The table lists the formation energy, volume per atom and density of 11 crystals that contain magnesium, as calculated with MACE-MPA-0 in MACE 0.3.16. Values of the mean atomic mass derive from the formula rather than from the calculations.

```
crystal            mean atomic mass (u)  formation energy (eV/atom)  volume per atom (Å³)  density (g/cm³)
Mg2CuAuSi2 (F222)                  60.9                     -0.0192                 16.81            6.014
Mg14CdSb (P-6m2)                   35.9                     -0.0455                 22.71            2.625
MgHg4S5 (R3m)                      98.7                     -0.3854                 26.32            6.227
Mg2Zn2CdSe5 (R3m)                  68.7                     -0.9037                 26.38            4.322
Mg5ZnSe6 (P4/mmm)                  55.1                     -1.1080                 20.59            4.441
Mg3ZnS4 (P-6m2)                    33.3                     -1.2043                 21.06            2.627
CaMgRh4O8 (F-43m)                  43.1                     -1.4433                 12.27            5.837
MgHgO2 (Amm2)                      64.2                     -1.4642                 13.41            7.951
MgZn6SnO8 (Cm)                     41.5                     -1.6148                 13.11            5.249
Mg3CuO4 (Cm)                       25.1                     -2.2153                 11.28            3.688
MgTiO3 (Cm)                        24.0                     -2.9716                 10.23            3.901
```

A volume per atom of 26.38 Å³ is calculated for Mg2Zn2CdSe5, the largest value in the table. The smallest, 10.23 Å³, belongs to MgTiO3. The formation energy mostly increases along with the volume per atom. Mg2Zn2CdSe5 does not follow this tendency. Compared with Mg2CuAuSi2, it has the larger volume per atom (26.38 Å³ against 16.81 Å³), but the lower formation energy (-0.9037 eV/atom against -0.0192 eV/atom).